Calculations with PBE, performed in VASP, provide the volume per atom and density of the 14 crystals that contain sulfur shown below. As a quantity determined by the formula, the mean atomic mass is not among the calculated results.

\begin{tabular}{lrrrr}
\hline
crystal & structure & volume per atom (Å³) & mean atomic mass (u) & density (g/cm³) \\
\hline
Mg2SO & P3m1 & 17.22 & 24 & 2.33 \\
SiS4 & I4\_1/amd & 21.40 & 31 & 2.43 \\
TiS2 & Fd-3m & 19.79 & 37 & 3.13 \\
TeS2 & Pn-3m & 32.00 & 64 & 3.32 \\
Zn9BeCd2S12 & Cm & 20.58 & 50 & 4.06 \\
CdS4 & P-3m1 & 19.47 & 48 & 4.11 \\
MgCd2SeS2 & P-4m2 & 25.05 & 65 & 4.33 \\
Zn5Se2S3 & P1 & 21.57 & 58 & 4.47 \\
RbTlS & P3m1 & 36.37 & 107 & 4.90 \\
Zr3S2 & P-3m1 & 19.00 & 68 & 5.90 \\
CdS & P4/mmm & 19.95 & 72 & 6.01 \\
PtS2 & P4\_2/nnm & 23.42 & 86 & 6.13 \\
BiAsS & P4/mmm & 27.18 & 105 & 6.43 \\
Hf2SnS2 & I4/mmm & 21.11 & 108 & 8.49 \\
\hline
\end{tabular}

Crystals with a higher mean atomic mass generally have a higher density as well. Compared with CdS4, TeS2 has a higher mean atomic mass (64 u versus 48 u) but a lower density (3.32 g/cm³ versus 4.11 g/cm³), contrary to the general pattern. Although its atoms are heavier, TeS2 is the less dense of the two, because they take up more room: 32.00 Å³ per atom against 19.47 Å³ for CdS4. A further exception is RbTlS, whose mean atomic mass of 107 u is higher than the 72 u of CdS, yet whose density of 4.90 g/cm³ is lower than that of CdS (6.01 g/cm³). Volume per atom explains why RbTlS is less dense than CdS even with heavier atoms. The values are 36.37 Å³ for RbTlS and 19.95 Å³ for CdS. Of the crystals listed, Hf2SnS2 has the highest density, at 8.49 g/cm³, and Mg2SO has the lowest, at 2.33 g/cm³.